### Crystals of space group P-6m2 that contain nitrogen: computed mean nearest-neighbour distance, density and formation energy

The table lists mean nearest-neighbour distance, density and formation energy for 9 crystals of space group P-6m2 that contain nitrogen, calculated at the LDA level with CP2K 2026.2. Unlike the other columns, the mean atomic mass follows directly from the formula.

```
crystal    mean nearest-neighbour distance (Å)  density (g/cm³)  formation energy (eV/atom)  mean atomic mass (u)
InB3N4                                  1.6996             3.70                        0.60                    25
InB3P2N2                                1.8465             3.43                        0.48                    30
GaB3P2N2                                1.7633             3.03                        0.03                    24
CoBN2                                   1.6121             3.97                       -0.11                    24
In2BrN                                  2.4627             5.44                       -0.19                    81
AlB3P2N2                                1.7470             2.43                       -0.21                    19
Mg2MoBrN2                               2.2337             5.08                       -0.69                    42
Ti4AlInN2                               2.2535             5.73                       -1.43                    45
Sc3GaN4                                 2.0785             4.38                       -1.78                    33
```

Crystals with a higher mean atomic mass mostly have a larger mean nearest-neighbour distance as well, though not without exception. The tendency does not hold for InB3N4 and GaB3P2N2. With a higher mean atomic mass (25 u against 24 u), InB3N4 still has a smaller mean nearest-neighbour distance (1.6996 Å against 1.7633 Å). Along AlB3P2N2 1.7470 Å, GaB3P2N2 1.7633 Å, InB3P2N2 1.8465 Å, where only one element changes down its group, the mean nearest-neighbour distance rises at each step.